We calculated the band gap and surface energy of 10 films with (11-20) faces with PBEsol, running the calculations in VASP. The table gathers the results.

```
crystal            crystal structure    film  band gap (eV)  surface energy (J/m²)
CaPbS2(11-20)                   R-3m   8.1 Å            1.8                  0.635
GaIn3N4(11-20)                   R3m   3.4 Å            1.3                  1.169
PbS(11-20)                 NiAs type  12.2 Å            0.6                  0.374
LuScNi2Sb2(11-20)                R3m   4.3 Å            0.3                  1.447
Dy(11-20)                        hcp   3.5 Å            0.0                  0.925
LaY2(11-20)                    P-6m2   5.4 Å            0.0                  1.032
InCuAg2(11-20)                  P3m1   6.0 Å            0.0                  0.781
TaHgS2(11-20)                   R-3m   6.6 Å            0.0                  0.641
CuAuSn2(11-20)                 P-3m1   6.3 Å            0.0                  0.911
GaInSbN(11-20)                   R3m   5.8 Å            0.0                  0.498
```

If you look for a link between band gap and surface energy here, you will not find a clear one. The 3 crystals that contain sulfur have a mean surface energy of 0.550 J/m². For the others the mean is 0.966 J/m².